For 11 films with (11-20) faces that contain phosphorus, the table gives surface energy and mean nearest-neighbour distance as calculated with PET-OMAD-S+D3(BJ) in UPET 0.3.1.

```
crystal	crystal structure	film	surface energy (J/m²)	mean nearest-neighbour distance (Å)
In2AsP(11-20)	R3m	10.6 Å	0.85	2.5480
In5SbP4(11-20)	R3m	4.2 Å	0.73	2.5210
AlIn2AsP2(11-20)	P3m1	4.1 Å	0.81	2.4238
Al2SbP(11-20)	R3m	6.2 Å	0.95	2.4118
AlGeP(11-20)	P3m1	5.9 Å	1.30	2.3590
Al2AsP(11-20)	R3m	7.9 Å	1.14	2.3537
Al3Ga2As3P2(11-20)	R3m	4.0 Å	0.93	2.3513
Ga5AsP4(11-20)	R3m	7.8 Å	1.11	2.3280
AlP(11-20)	wurtzite	3.9 Å	1.08	2.3028
Al2Ga3P5(11-20)	R3m	3.9 Å	1.04	2.2868
AlB2P3(11-20)	P3m1	6.8 Å	1.50	1.9833
```

Crystals with a higher surface energy mostly have a smaller mean nearest-neighbour distance. AlGeP(11-20) and Al2Ga3P5(11-20) run against this: AlGeP(11-20) has the higher surface energy (1.30 J/m² against 1.04 J/m²), yet its mean nearest-neighbour distance is larger (2.3590 Å against 2.2868 Å). The mean nearest-neighbour distance is largest for In2AsP(11-20) and smallest for AlB2P3(11-20), at 2.5480 Å and 1.9833 Å.